Formation energy and lattice parameter a of crystals of space group P4/mmm that contain gold

The table lists the formation energy and lattice parameter a of 6 crystals of space group P4/mmm that contain gold, calculated with RPBE in SIESTA.

```json
[
  {"crystal": "BaGa4Au3", "formation energy (eV/atom)": -0.4541, "a (Å)": 4.6411},
  {"crystal": "Ca2InAuO4", "formation energy (eV/atom)": -1.5341, "a (Å)": 4.3478},
  {"crystal": "Ca2ScAuO4", "formation energy (eV/atom)": -2.0630, "a (Å)": 4.2637},
  {"crystal": "Ca2GaAuO4", "formation energy (eV/atom)": -1.6036, "a (Å)": 4.2143},
  {"crystal": "Ca2AlAuO4", "formation energy (eV/atom)": -1.7605, "a (Å)": 4.1404},
  {"crystal": "AgAu", "formation energy (eV/atom)": -0.0588, "a (Å)": 2.9605}
]
```

Sorting the crystals by lattice parameter a does not produce any clear ordering in formation energy. The lattice parameter a of BaGa4Au3, 4.6411 Å, is the largest lattice parameter a in the set. At the other end lies AgAu, with 2.9605 Å.